### Density and volume per atom for a set of crystals that contain antimony

Listed below are 7 crystals that contain antimony together with their density and volume per atom, as calculated in VASP 6.6.1 at the r2SCAN level.

\begin{tabular}{lrrr}
\hline
crystal & structure & density (g/cm³) & volume per atom (Å³) \\
\hline
AlTlSbP & P3m1 & 5.7 & 27.929 \\
Al3InSb2P2 & Pmm2 & 4.0 & 25.921 \\
LiSbS2 & I4\_1/amd & 4.0 & 20.082 \\
Ga8Sb7P & P3m1 & 5.4 & 27.617 \\
CsMgSb & P4/nmm & 4.2 & 36.736 \\
In5SbAs4 & R3m & 5.5 & 29.804 \\
Al4SbAs3 & R3m & 3.9 & 24.447 \\
\hline
\end{tabular}

There is a tendency, rather than a strict rule, for a larger volume per atom to accompany a higher density. The trend does not hold for CsMgSb and AlTlSbP. Although the volume per atom of CsMgSb is larger (36.736 Å³ against 27.929 Å³), its density of 4.2 g/cm³ is lower than the 5.7 g/cm³ of AlTlSbP.

To obtain the density, divide the mean atomic mass (in u) by the volume per atom (in Å³) and multiply by 1.6605. The answer is then in g/cm³. The volume per atom ranges from 20.082 Å³ for LiSbS2 up to 36.736 Å³ for CsMgSb.